# Comparing maximum gap near the Fermi level and maximum atomic spin moment among titanium-doped crystals

In this example we consider 8 titanium-doped crystals. For each of them the maximum gap near the Fermi level and maximum atomic spin moment were calculated at the HSE06 level using VASP, and the results are collected in the following table. These calculations start from crystal structures that had been relaxed with PBEsol.

| crystal | crystal structure | defect | max. gap near the Fermi level (eV) | max. spin moment of an atom (μB) |
|---|---|---|---|---|
| LiNbO3 | R3c | Ti-doped, cell of 40 atoms | 4.2 | 0.2 |
| Cs2LiGaH4F2 | C2/m | Ti-doped, cell of 40 atoms | 3.6 | 0.8 |
| GaAl3N4 | Pm-3m | Ti-doped, cell of 32 atoms | 2.9 | 0.8 |
| Sc2SO2 | P6_3/mmc | Ti-doped, cell of 30 atoms | 1.6 | 0.9 |
| AlInS3 | R3c | Ti-doped, cell of 30 atoms | 1.6 | 0.7 |
| Sc3In2N5 | C2/m | Ti-doped, cell of 30 atoms | 1.5 | 0.8 |
| ScAl2Ga3As6 | P31m | Ti-doped, cell of 36 atoms | 1.4 | 0.0 |
| Al3AsP2 | P3m1 | Ti-doped, cell of 24 atoms | 1.0 | 0.8 |

If we compare maximum atomic spin moment and maximum gap near the Fermi level, no consistent pattern emerges in this set. It is useful to divide the table into two groups. For the 3 crystals that contain scandium, the mean maximum gap near the Fermi level is 1.5 eV. For the other crystals it is 2.7 eV.